## Values of effective electron mass, effective hole mass and lattice parameter a in crystals of space group P3m1

The following table gives calculated effective electron mass, effective hole mass and lattice parameter a for 13 crystals of space group P3m1. The calculations used LDA as implemented in ABINIT 10.8.3.

| crystal | electron mass (mₑ) | hole mass (mₑ) | a (Å) |
|---|---|---|---|
| InAlSb2 | 0.1 | 0.093 | 4.42 |
| Zn2HgS3 | 0.1 | 0.270 | 3.84 |
| MgZnSe2 | 0.1 | 0.325 | 4.03 |
| Mg2HgS3 | 0.1 | 0.347 | 4.02 |
| Mg3ZnSe4 | 0.2 | 0.411 | 4.09 |
| InAlN2 | 0.2 | 0.459 | 3.27 |
| MgBeSe2 | 0.2 | 0.523 | 3.84 |
| Mg3ZnS4 | 0.2 | 0.581 | 3.90 |
| B3AsP2 | 0.3 | 0.269 | 3.23 |
| Mg3ZnO4 | 0.3 | 1.014 | 3.21 |
| AlInP2 | 0.3 | 0.297 | 3.96 |
| YScGaN3 | 0.3 | 0.650 | 3.20 |
| GaB2PN2 | 0.4 | 0.379 | 2.98 |

Crystals with a larger lattice parameter a generally have a smaller effective electron mass. One departure from the trend concerns Mg3ZnSe4 and Zn2HgS3. The lattice parameter a is 4.09 Å for Mg3ZnSe4 and 3.84 Å for Zn2HgS3, while the effective electron mass is 0.2 mₑ and 0.1 mₑ respectively, so the effective electron mass of Mg3ZnSe4 is larger. The tendency is also broken by AlInP2 and InAlN2, since the larger lattice parameter a belongs to AlInP2 (3.96 Å, against 3.27 Å for InAlN2) while AlInP2 has the larger effective electron mass (0.3 mₑ, against 0.2 mₑ). The lattice parameter a increases steadily down the group in the series Mg3ZnO4 3.21 Å, Mg3ZnS4 3.90 Å, Mg3ZnSe4 4.09 Å. The lattice parameter a is largest for InAlSb2, with 4.42 Å, and smallest for GaB2PN2, with 2.98 Å. A mean lattice parameter a of 3.15 Å applies to the 3 crystals that contain nitrogen, while the rest average 3.85 Å.